**Work function and density of states near the Fermi level for a set of films that contain oxygen**

Listed here are 7 films that contain oxygen together with their work function and density of states near the Fermi level. The calculations used PBE as implemented in Quantum ESPRESSO 7.5.

\begin{tabular}{lrrrr}
\hline
crystal & crystal structure & film & work function (eV) & DOS within 0.2 eV of the Fermi level (states/eV per atom) \\
\hline
VMnO4(100) & – & 10 Å, O at the surface & 6.4 & 0.21 \\
MnO(001) & rock salt & 11.1 Å & 3.1 & 0.29 \\
LaCuSbO(101) & P4/nmm & 7.6 Å & 2.5 & 0.35 \\
Sr2CuO3(100) & Immm & 3.6 Å & 1.6 & 0.39 \\
Hf3WO8(010) & Cmmm & 10.4 Å & 3.3 & 0.46 \\
Cu4SeO3(101) & – & 10 Å, Se at the surface & 4.9 & 0.50 \\
CoPtO2(11-20) & R-3m & 4.3 Å & 4.8 & 0.86 \\
\hline
\end{tabular}

Work function does not follow density of states near the Fermi level in any clear way here. A mean work function of 3.0 eV holds for the 3 crystals that contain copper, against 4.4 eV for the rest.